Mean nearest-neighbour distance and surface energy of films with (111) faces

Below are the mean nearest-neighbour distance and surface energy of 13 films with (111) faces. The calculations used PET-MAD-S 1.6 as implemented in UPET 0.3.1.

| crystal | crystal structure | film | mean nearest-neighbour distance (Å) | surface energy (J/m²) |
|---|---|---|---|---|
| Ag2O(111) | Pn-3m | 5.6 Å | 2.0625 | 0.69 |
| CoSi2(111) | fluorite | 12.3 Å | 2.2870 | 1.50 |
| SrF2(111) | fluorite | 10.0 Å | 2.4856 | 0.45 |
| Mg3P2(111) | Pn-3m | 7.0 Å | 2.5125 | 0.52 |
| Li2Se(111) | antifluorite | 6.9 Å | 2.5516 | 0.35 |
| Ga2Au(111) | antifluorite | 3.5 Å | 2.5647 | 0.67 |
| VIr3(111) | Cu3Au type | 6.6 Å | 2.6183 | 2.87 |
| ScIr3(111) | Cu3Au type | 4.5 Å | 2.6426 | 2.23 |
| BaF2(111) | fluorite | 10.8 Å | 2.6479 | 0.37 |
| Pd3Sn(111) | Cu3Au type | 7.0 Å | 2.7877 | 1.29 |
| Al3Ag(111) | Cu3Au type | 14.1 Å | 2.8130 | 0.85 |
| Au(111) | fcc | 9.4 Å | 2.9280 | 0.84 |
| InAg3(111) | Cu3Au type | 9.8 Å | 2.9407 | 0.71 |

The mean nearest-neighbour distance does not follow the surface energy in any clear way here. InAg3(111) has the largest mean nearest-neighbour distance in the table, 2.9407 Å, and Ag2O(111) has the smallest mean nearest-neighbour distance, 2.0625 Å.